## Calculated density, formation energy and volume per atom of crystals that contain vanadium

The table lists the density, formation energy and volume per atom of 8 crystals that contain vanadium, calculated with PET-OMat-S in UPET. Mean atomic masses in the table follow from the formulas and are not outputs of the calculations.

\begin{tabular}{lrrrrr}
\hline
crystal & structure & density (g/cm³) & formation energy (eV/atom) & mean atomic mass (u) & volume per atom (Å³) \\
\hline
V4Co4SiGe3 & P-43m & 6.88 & -0.4231 & 57 & 13.779 \\
NbVN & P3m1 & 7.08 & -0.8312 & 53 & 12.333 \\
VCr5Co4 & P4/mmm & 7.73 & 0.1236 & 55 & 11.745 \\
TaNb2V3C6 & P-6 & 7.22 & -0.0347 & 49 & 11.336 \\
V2PSe & P-6m2 & 6.05 & -0.6480 & 53 & 14.545 \\
VCrN2 & P6\_3/mmc & 6.47 & -0.9036 & 33 & 8.398 \\
V4SeS7 & R3m & 3.92 & -0.7833 & 42 & 17.914 \\
V2NiS4 & C2/m & 4.65 & -0.8168 & 41 & 14.737 \\
\hline
\end{tabular}

As the volume per atom increases, the density tends to decrease. One departure from the trend concerns NbVN and VCrN2. The volume per atom is 12.333 Å³ for NbVN and 8.398 Å³ for VCrN2, while the density is 7.08 g/cm³ and 6.47 g/cm³ respectively, so the density of NbVN is higher. The mean atomic mass of NbVN is 53 u, against 33 u for VCrN2. This heavier average mass explains why NbVN is the denser crystal even though its volume per atom is larger. Of all entries, the largest volume per atom belongs to V4SeS7 (17.914 Å³) and the smallest volume per atom to VCrN2 (8.398 Å³).